**Crystals of space group P-3m1 that contain phosphorus: density, lattice parameter a and formation energy**

Calculations with r2SCAN in the unnamed plane-wave code give the density, lattice parameter a and formation energy of the 7 crystals of space group P-3m1 that contain phosphorus listed in the table below. One column stands apart: the mean atomic mass is fixed by the formula and is not a result of the calculations.

```
crystal     density (g/cm³)  a (Å)  formation energy (eV/atom)  mean atomic mass (u)
SrCaCu2P2               4.5  4.058                     −0.9784                  52.8
Mg3P2                   2.3  4.142                     −0.7853                  27.0
Ti3Mo3P4C2              6.0  3.168                     −0.6933                  48.3
CrMoP2                  6.5  3.165                     −0.5201                  52.5
ScBP2                   3.2  3.294                     −0.4835                  29.4
GaBP2                   4.1  3.224                      0.2675                  35.6
InBP2                   4.5  3.173                      0.3120                  46.9
```

- Of all the crystals in the table, Mg3P2 has the largest lattice parameter a, 4.142 Å, and CrMoP2 the smallest, 3.165 Å.
- As a broad tendency, the crystals with the larger lattice parameter a are those with the lower density, but the tendency admits exceptions.
- Compare SrCaCu2P2 with GaBP2. The lattice parameter a is 4.058 Å for SrCaCu2P2 and 3.224 Å for GaBP2, so that of SrCaCu2P2 is larger. Even so, the density of SrCaCu2P2, 4.5 g/cm³, is higher than that of GaBP2, 4.1 g/cm³.
- For CrMoP2 the lattice parameter a is 3.165 Å, for InBP2 it is 3.173 Å, hardly different. The density of the two, 6.5 g/cm³ and 4.5 g/cm³, differs clearly.